PET-OMAD-S calculations in UPET gave the mean nearest-neighbour distance and formation energy listed here for 14 crystals of space group P3m1. Mean atomic masses come from the formulas, not from the calculations. Whether every one of these crystals can actually be made is not settled by such calculations. Some exist only on paper.

| crystal | mean nearest-neighbour distance (Å) | mean atomic mass (u) | formation energy (eV/atom) |
|---|---|---|---|
| GaInSb2N4 | 2.0778 | 60.5 | 0.3025 |
| ZnCd2Hg3Te6 | 2.7699 | 138.1 | -0.2496 |
| In3Bi2Sb | 2.8657 | 147.4 | 0.0119 |
| Ge11Sn | 2.4767 | 76.5 | 0.0254 |
| ZnCd3TeSe3 | 2.5871 | 95.9 | -0.5284 |
| Cd3HgTe4 | 2.8140 | 131.0 | -0.3167 |
| TaWMo3As5 | 2.5459 | 102.7 | -0.2671 |
| Al3Sb2P | 2.5116 | 59.2 | -0.2018 |
| Ga2CS | 2.0658 | 45.9 | -0.0632 |
| HfTaNbN3 | 2.1936 | 82.4 | -1.4046 |
| GaIn5P6 | 2.4963 | 69.1 | -0.2147 |
| GaB2P3 | 2.0186 | 30.7 | -0.2160 |
| Zn3CdTeS3 | 2.3859 | 66.5 | -0.6169 |
| Al2GaInN4 | 1.9308 | 36.8 | -0.8242 |

In most cases, a crystal with a higher mean atomic mass also has a larger mean nearest-neighbour distance. HfTaNbN3 goes against this: its mean atomic mass is higher than that of Al3Sb2P (82.4 u against 59.2 u), yet its mean nearest-neighbour distance is smaller (2.1936 Å against 2.5116 Å). In3Bi2Sb has the largest mean nearest-neighbour distance in the table, 2.8657 Å, and Al2GaInN4 the smallest mean nearest-neighbour distance, 1.9308 Å.